Below are the Grüneisen parameter and product of resistivity and mean free path of 9 crystals of space group Cmcm. The values come from PBEsol calculations done in VASP, not from measurement.

| crystal | Grüneisen parameter at 300 K | resistivity × mean free path (×10⁻¹⁶ Ω m²) |
|---|---|---|
| TiSi2 | 1.435 | 21.226 |
| BaSi | 0.969 | 48.720 |
| NiB | 1.808 | 10.840 |
| ZrNi | 1.492 | 14.192 |
| ZrSi2 | 1.446 | 24.902 |
| SrSi | 1.284 | 34.110 |
| LaPd | 1.575 | 12.015 |
| CaSn | 1.416 | 25.682 |
| HfPt | 1.893 | 17.009 |

The largest Grüneisen parameter belongs to HfPt, at 1.893. The smallest belongs to BaSi, at 0.969. In most cases, the crystal with the larger Grüneisen parameter has the smaller product of resistivity and mean free path. An example that does not fit is HfPt, whose Grüneisen parameter (1.893) is larger than that of LaPd (1.575), although its product of resistivity and mean free path (17.009 ×10⁻¹⁶ Ω m²) is larger than that of LaPd (12.015 ×10⁻¹⁶ Ω m²). Averaged over the 4 crystals that contain silicon, the Grüneisen parameter is 1.284. For the rest it is 1.637.